# Sulfur interstitials with their calculated maximum shift of a host atom and gap between filled and empty levels

The maximum shift of a host atom and gap between filled and empty levels of 17 sulfur interstitials are collected here. Each value is the result of a calculation with PBE+D3(BJ) in VASP 6.6.1.

```
crystal     crystal structure                                                                      defect  max. shift of a host atom (Å)  gap between filled and empty levels (eV)
Sn2SeS3                  P3m1                                            S interstitial, cell of 37 atoms                           1.12                                     0.317
HfSeS                    P3m1                                            S interstitial, cell of 28 atoms                           1.05                                     0.628
HfSnS4                  P-3m1                                            S interstitial, cell of 25 atoms                           1.04                                     0.624
WMo3S8                   Imm2                                            S interstitial, cell of 25 atoms                           0.98                                     0.484
Ga3InSe3S                P3m1                                            S interstitial, cell of 33 atoms                           0.83                                     0.560
W2Mo2Se7S                P3m1                                            S interstitial, cell of 37 atoms                           1.46                                     0.321
Sn4Se3S5                   Cm                                            S interstitial, cell of 25 atoms                           0.43                                     0.000
W4Se7S                   P3m1                                            S interstitial, cell of 37 atoms                           1.46                                     0.454
HfPtS4                   P2/m   S interstitial, +1.6% biaxial strain in the (100) plane, cell of 25 atoms                           0.29                                     0.000
Sb6Te6Se2S                 Cm                                            S interstitial, cell of 31 atoms                           1.16                                     0.203
GaInS2                  P-6m2                                            S interstitial, cell of 33 atoms                           0.78                                     0.874
W2MoTeS5                   Cm                                            S interstitial, cell of 28 atoms                           1.57                                     0.979
GeSnSe3S                 P3m1                                            S interstitial, cell of 25 atoms                           0.78                                     0.000
ZnCdP2S6                   C2                                            S interstitial, cell of 31 atoms                           0.96                                     1.607
WSeS                    P-6m2                                            S interstitial, cell of 25 atoms                           1.47                                     0.549
MoSeS                  P6_3mc  S interstitial, +1.5% biaxial strain in the (0001) plane, cell of 25 atoms                           1.06                                     0.075
WMoS4                   P-6m2    S interstitial, −3% biaxial strain in the (0001) plane, cell of 25 atoms                           0.94                                     0.674
```

The maximum shift of a host atom is largest for the S interstitial in W2MoTeS5, at 1.57 Å, and smallest for the S interstitial in HfPtS4, at 0.29 Å. The gap between filled and empty levels and the maximum shift of a host atom show no clear relation in this table. Of the crystals listed, 6 contain tungsten. Their mean maximum shift of a host atom is 1.31 Å, while the remaining crystals average 0.86 Å.